# Crystals of space group Pm: density, formation energy and volume per atom

Each row is one of 18 crystals of space group Pm. The columns give the density, formation energy and volume per atom. These are calculated values, obtained with r2SCAN+D3(BJ) in VASP.

\begin{tabular}{lrrr}
\hline
crystal & density (g/cm³) & formation energy (eV/atom) & volume per atom (Å³) \\
\hline
InSb3Te6 & 6.39 & -0.20 & 32.377 \\
TiSnTe2Se2 & 5.83 & -0.63 & 27.543 \\
Hg4Se3S & 8.30 & -0.21 & 26.786 \\
Al2Ga6Te3Se3S2 & 4.61 & -0.60 & 26.045 \\
W4Te5Se3 & 9.24 & -0.23 & 24.120 \\
TaSnSe2S2 & 6.06 & -0.76 & 23.823 \\
MoTeSe & 7.19 & -0.43 & 23.293 \\
Ti2TeSe2S & 4.98 & -1.12 & 22.987 \\
W4As4I3Br & 9.12 & 0.10 & 22.698 \\
TiW3Te4S4 & 7.70 & -0.56 & 22.243 \\
W3MoTe2Se2S4 & 8.04 & -0.67 & 20.456 \\
Hf2W2SeS7 & 7.09 & -1.14 & 20.074 \\
TaNbW2Se4S4 & 7.50 & -0.94 & 20.020 \\
NbW3Se2S6 & 7.18 & -0.82 & 19.175 \\
Nb2W2SeS7 & 6.24 & -1.07 & 19.005 \\
Mo2SeS3 & 5.50 & -0.98 & 18.464 \\
ReMoSeS3 & 6.91 & -0.66 & 18.313 \\
Mg2CdSn5O8 & 5.41 & -1.67 & 16.942 \\
\hline
\end{tabular}

Crystals with a higher formation energy mostly have a larger volume per atom as well. There are exceptions. One exception is W4As4I3Br. It has a higher formation energy than TiSnTe2Se2 (0.10 eV/atom against -0.63 eV/atom), but its volume per atom is smaller (22.698 Å³ against 27.543 Å³). Among these crystals, the volume per atom of InSb3Te6 is largest, at 32.377 Å³. The volume per atom of Mg2CdSn5O8 is smallest, at 16.942 Å³. Mean volume per atom: 24.883 Å³ for the 8 crystals that contain tellurium, 20.530 Å³ for the others.

Some of these crystals exist only on paper. The calculations do not show which ones can be made.